Below are birefringence, bulk modulus and Poisson's ratio of 14 crystals that contain zirconium, all computed with PBEsol in VASP 6.6.1.

```
crystal             birefringence, extraordinary less ordinary index  bulk modulus (GPa)  Poisson's ratio
Zr3N4 (I-43d)                                                 0.0000                 113           0.4311
Zr2CN4 (P-3m1)                                                0.2959                 170           0.4078
MgZrTlIr (F-43m)                                              0.0000                 138           0.3832
Mg4ZrGeO8 (I-4)                                              −0.0143                  96           0.3674
ZrCdO3 (R-3)                                                 −0.1143                 149           0.3609
ZrO2 (P4_2/nmc)                                              −0.1259                 191           0.3221
MgZrAlIr (F-43m)                                              0.0000                 151           0.3118
CaZrSeO2 (P4/mmm)                                             0.0402                 110           0.2732
BaSrZrPdO6 (F-43m)                                            0.0000                 170           0.2641
Sr2ZrHfO6 (P4/mmm)                                           −0.0014                 170           0.2546
Ba3ZrSn2O9 (P-3m1)                                           −0.0028                 156           0.2460
Ba2ZrTiO6 (Fm-3m)                                             0.0000                 171           0.2446
Ba2ZrTiO6 (P4mm)                                             −0.0891                 151           0.2423
Sr6ZrO8 (Fm-3m)                                               0.0000                  93           0.2398
```

The highest bulk modulus belongs to ZrO2 (191 GPa), the lowest to Sr6ZrO8 (93 GPa). In this table, bulk modulus and birefringence show no clear relation. The bulk modulus of Zr2CN4 (170 GPa) is close to that of Ba2ZrTiO6 (Fm-3m) (171 GPa). Their birefringences, 0.2959 and 0.0000, are not.